UPET was used with PET-OMat-S for all entries. The table holds change in volume per atom, distance to the site's neighbours and substitution energy. It covers 12 point defects in crystals that contain tin.

```
crystal     crystal structure                      defect  change in volume (%)  mean distance to neighbours (Å)  substitution energy (eV)
Sn                     I4/mmm  As-doped, cell of 32 atoms                 -0.21                           3.6578                     0.233
Ag4SnBi                 F-43m  In-doped, cell of 24 atoms                 -0.72                           3.3583                     0.004
AgSnSe2                  R-3m  Cl-doped, cell of 28 atoms                  1.02                           2.9809                    -0.761
Au5Sn                     R32  Mo-doped, cell of 24 atoms                 -1.61                           2.9054                     1.698
Nb3Sn                   Pm-3n  Si-doped, cell of 32 atoms                 -1.37                           2.8688                    -0.667
Ge2SnTe2Se                 Cm   P-doped, cell of 24 atoms                 -3.39                           2.8688                     0.606
Ba2ZrSnO6              P4/mmm  Sc-doped, cell of 30 atoms                  0.23                           2.8144                     1.045
Ge3Sn2                     Cm  In-doped, cell of 30 atoms                  1.31                           2.7192                     0.396
CoCuSn4                P4/mmm  Fe-doped, cell of 24 atoms                 -2.30                           2.6924                     0.276
Si2Ge2Sn                  R3m   P-doped, cell of 30 atoms                  0.22                           2.5404                     0.248
Ge2SnC                    R3m  Ga-doped, cell of 28 atoms                  0.09                           2.4559                     0.226
Cu2ZnSnSe4              I-42m   V-doped, cell of 32 atoms                 -1.99                           2.4030                    -0.124
```

The top value of the change in volume per atom belongs to In-doped Ge3Sn2: 1.31 %. The bottom value belongs to P-doped Ge2SnTe2Se: -3.39 %. There is no clear trend between the substitution energy and the change in volume per atom. High and low values are mixed.

The defect energies are for neutral defects. The reference for exchanged atoms is the pure elements.